# Computed density, formation energy and volume per atom for crystals that contain oxygen

The density, formation energy and volume per atom shown here for 12 crystals that contain oxygen were not measured but calculated, with MACE-MPA-0 as implemented in MACE. Values of the mean atomic mass were taken from the chemical formula and did not come from the calculations.

```
crystal              mean atomic mass (u)  density (g/cm³)  formation energy (eV/atom)  volume per atom (Å³)
Li4S3O (P3m1)                          17             2.00                       -1.06                14.518
Sc2TiO5 (Cmc2_1)                       27             3.52                       -3.54                12.830
GeO2 (P1)                              35             2.87                       -1.76                20.207
Ca12Si3SnO4 (Im-3m)                    37             2.82                       -1.57                22.054
RhRuO4 (P2_1/c)                        45             6.75                       -1.07                10.994
K2TaNbO6 (Pmm2)                        45             5.56                       -2.71                13.384
K2TaNbO6 (P4mm)                        45             5.56                       -2.71                13.384
Mg2Cd3O5 (R3m)                         47             5.14                       -1.74                15.054
Ba2LaPO6 (Fm-3m)                       54             6.29                       -2.80                14.280
Sr2HfSnO6 (P4/mmm)                     57             6.74                       -2.93                13.996
HfTi2Pb3O9 (Pmm2)                      69             8.28                       -2.55                13.909
RuPbO3 (I4/mcm)                        71             9.28                       -1.08                12.752
```

The volume per atom was largest for Ca12Si3SnO4, at 22.054 Å³, and smallest for RhRuO4, at 10.994 Å³. A tendency was apparent for the volume per atom to be smaller in crystals whose density was higher. This did not hold for Ba2LaPO6 and Sc2TiO5. The density of Ba2LaPO6, 6.29 g/cm³, exceeded that of Sc2TiO5, 3.52 g/cm³, but the volume per atom of Ba2LaPO6 was larger, at 14.280 Å³ against 12.830 Å³. Although Ba2LaPO6 had the larger volume per atom, it was the denser of the two because its atoms were heavier on average, with a mean atomic mass of 54 u against 27 u for Sc2TiO5. Whether all of these crystals could be prepared was not shown by the calculations, and several existed only in theory.